### Mean nearest-neighbour distance and density of crystals of space group P4/mmm

The table gives calculated values for 12 crystals of space group P4/mmm. It shows the mean nearest-neighbour distance and density. We used PET-MAD-S 1.6 in UPET 0.3.1 for all of them.

```
crystal     mean nearest-neighbour distance (Å)  density (g/cm³)
Ba3HfSn2O9                                2.240              7.5
SrMg2Al                                   3.136              2.5
GaCuTe2                                   2.823              7.1
GaInN2                                    2.230              8.0
Cs2SnPbI6                                 3.392              4.5
NiRuSi4                                   2.360              5.4
ScHfRu2                                   2.780             10.6
W3MoS12                                   2.325              4.2
BaAl4Si3                                  2.666              3.2
TaNb                                      2.869             12.5
MgZnS2                                    2.563              3.8
TiNb2Mo3                                  2.779              8.7
```

In the table, the density ranges from 2.5 g/cm³ for SrMg2Al to 12.5 g/cm³ for TaNb. So TaNb has the highest density and SrMg2Al the lowest density. In this table, the density and the mean nearest-neighbour distance do not seem to be related.